What follows is a table of mean nearest-neighbour distance and Debye temperature for 13 crystals of space group Cm, computed with PBE in VASP.

| crystal | mean nearest-neighbour distance (Å) | elastic Debye temperature (K) |
|---|---|---|
| SnPb2SeS2 | 2.8781 | 199.28 |
| GaIn3Sb4 | 2.7846 | 197.68 |
| In3SbAsP | 2.6549 | 231.08 |
| Cd4TeSe2S | 2.6537 | 178.19 |
| Mg2Cd2TeSe3 | 2.6469 | 196.93 |
| Al2InBi2As | 2.6328 | 206.26 |
| Al3SbAsP | 2.4618 | 373.94 |
| Ga3SbAsP | 2.4612 | 317.71 |
| Zn3CdSeS3 | 2.3942 | 282.97 |
| Al8AsP7 | 2.3876 | 515.63 |
| Si10GeSn | 2.3798 | 510.21 |
| AlGa2P2N | 2.0973 | 498.54 |
| MgBe3O4 | 1.6852 | 882.31 |

The Debye temperature ranges from 178.19 K for Cd4TeSe2S up to 882.31 K for MgBe3O4. The Debye temperature and the mean nearest-neighbour distance mostly move in opposite directions here, with a higher Debye temperature usually meaning a smaller mean nearest-neighbour distance. The tendency does not hold for SnPb2SeS2 and Cd4TeSe2S. Although SnPb2SeS2 has a higher Debye temperature (199.28 K against 178.19 K), its mean nearest-neighbour distance (2.8781 Å) is larger than that of Cd4TeSe2S (2.6537 Å). A further case is In3SbAsP compared with Mg2Cd2TeSe3. Its Debye temperature is higher, 231.08 K rather than 196.93 K, while its mean nearest-neighbour distance is larger, 2.6549 Å rather than 2.6469 Å. Look at Al3SbAsP 373.94 K, Ga3SbAsP 317.71 K, In3SbAsP 231.08 K, where just one element goes down the periodic table within its group. The Debye temperature decreases throughout. If you separate out the 4 crystals that contain selenium, their mean Debye temperature is 214.34 K, compared with 414.82 K for the rest.